Crystals of four elements: band gap and elastic constant C44

Each of the 11 crystals of four elements below appears with its band gap and elastic constant C44, computed with PBEsol in VASP 6.6.1.

<table>
<tr><th>crystal</th><th>structure</th><th>band gap (eV)</th><th>C44 (GPa)</th></tr>
<tr><td>LaSc2S4Cl</td><td>P4/mmm</td><td>0.68</td><td>7</td></tr>
<tr><td>Cs2SnBr4Cl2</td><td>I4/mmm</td><td>1.44</td><td>7</td></tr>
<tr><td>Cs2YAgF6</td><td>Fm-3m</td><td>3.14</td><td>11</td></tr>
<tr><td>Be3Cd3Se5S</td><td>P3m1</td><td>1.05</td><td>18</td></tr>
<tr><td>AlIn3Sb3As</td><td>R3m</td><td>0.00</td><td>18</td></tr>
<tr><td>In7Sb2As4P</td><td>R3m</td><td>0.00</td><td>21</td></tr>
<tr><td>ZnCu2GeTe4</td><td>I-42m</td><td>0.00</td><td>33</td></tr>
<tr><td>YScAl2N4</td><td>P-42m</td><td>1.71</td><td>48</td></tr>
<tr><td>LaVBN</td><td>P4/nmm</td><td>0.00</td><td>63</td></tr>
<tr><td>Na2TaNbO6</td><td>Fm-3m</td><td>1.90</td><td>77</td></tr>
<tr><td>TiNbAlC</td><td>P-6m2</td><td>0.00</td><td>132</td></tr>
</table>

Between elastic constant C44 and band gap, the table shows no evident trend. Split by whether they contain aluminium, the crystals give mean values of elastic constant C44 of 66 GPa for the 3 that do and 30 GPa for those that do not.

The PBEsol results for band gaps usually underestimate the measured values.